Summary of ionisation energy and minimum direct gap for films with (001) faces

For 17 films with (001) faces, the ionisation energy and minimum direct gap were calculated with HSE06@PBE, using GPAW, and are summarised in the table. The geometries were taken from an earlier relaxation with PBE.

```
crystal,crystal structure,film,ionisation energy (eV),minimum direct gap (eV)
SnO2(001),rutile,8.1 Å,7.9,1.94
HfO2(001),–,"8 Å, Hf at the surface",6.5,4.84
SnSe2(001),Fd-3m,5.5 Å,6.1,1.44
KNaTe(001),Pnma,9.4 Å,4.0,2.47
Si2Ge(001),C2/m,"19.2 Å, H-capped",4.8,1.47
ZnWO4(001),P2/c,10.0 Å,9.0,5.29
WPbO4(001),I4_1/a,12.3 Å,8.2,4.74
ZrHfO4(001),P2_1/c,5.4 Å,7.9,5.23
Si(001),diamond,"13.7 Å, H-capped",5.3,1.65
ZrGeSeO3(001),–,"11 Å, Se at the surface",5.2,1.66
MgSiO3(001),C2/c,9.9 Å,7.5,4.91
MgZnO2(001),I4_1/amd,8.6 Å,6.0,4.13
Rb5H4Cl(001),I4/mmm,9.3 Å,4.3,3.46
Na4SnS4(001),P-42_1c,10.5 Å,6.6,3.04
ZrO2(001),P4_2/mnm,8.2 Å,6.4,5.01
ZrGeO4(001),I4_1/a,10.7 Å,8.8,5.61
MgO(001),rock salt,12.8 Å,6.5,5.12
```

On the whole, the minimum direct gap is larger where the ionisation energy is higher, although the tendency is not strict. The tendency does not hold for SnO2(001) compared with ZrO2(001). With ionisation energy values of 7.9 eV and 6.4 eV, their minimum direct gaps are 1.94 eV and 5.01 eV, so the minimum direct gap of SnO2(001) is smaller. Another exception is given by SnSe2(001) and KNaTe(001). Although SnSe2(001) has a higher ionisation energy than KNaTe(001), 6.1 eV versus 4.0 eV, a minimum direct gap of 1.44 eV is computed for it, which is smaller than the 2.47 eV of KNaTe(001).